A comparison of point defects in crystals that contain barium by density of states near the Fermi level and change in volume per atom

My calculations with r2SCAN in the unnamed plane-wave code gave the density of states near the Fermi level and change in volume per atom of the 9 point defects in crystals that contain barium shown in the table.

| crystal | crystal structure | defect | DOS within 0.4 eV of the Fermi level (states/eV per atom) | change in volume (%) |
|---|---|---|---|---|
| BaMg2Zn2Si3 | P-4m2 | Hf-doped, cell of 32 atoms | 0.22 | −3.9 |
| BaSi2 | CdI2 type | 16.7% Na | 0.27 | −1.6 |
| BaIn9Ir2 | P6/mmm | Co-doped, cell of 24 atoms | 0.23 | −1.3 |
| Ba3TiTa2O9 | P-3m1 | N-doped, cell of 45 atoms | 0.23 | 0.0 |
| BaSrTa2O6 | P4/mmm | N-doped, cell of 40 atoms | 0.23 | 0.1 |
| BaMg2Ge2 | I4/mmm | Sn-doped, cell of 25 atoms | 0.35 | 1.2 |
| BaMgAgGe2 | I-4m2 | Sn-doped, cell of 25 atoms | 0.27 | 1.9 |
| BaNb4O6 | P4/mmm | Sb-doped, cell of 33 atoms | 0.24 | 2.4 |
| Ba2IrO4 | I4/mmm | S-doped, cell of 35 atoms | 0.47 | 3.1 |

In general I found that a larger change in volume per atom goes together with a higher density of states near the Fermi level, but not in every case. An example that breaks the pattern is N-doped BaSrTa2O6 compared with BaSi2 with 16.7% Na. Its change in volume per atom (0.1 %) is larger than that of BaSi2 with 16.7% Na (−1.6 %), and still its density of states near the Fermi level (0.23 states/eV per atom) is lower than the 0.27 states/eV per atom of BaSi2 with 16.7% Na. I found the largest change in volume per atom for S-doped Ba2IrO4, at 3.1 %, while the smallest belongs to Hf-doped BaMg2Zn2Si3, at −3.9 %. The mean change in volume per atom is 1.4 % among the 4 crystals that contain oxygen and −0.7 % among those that do not.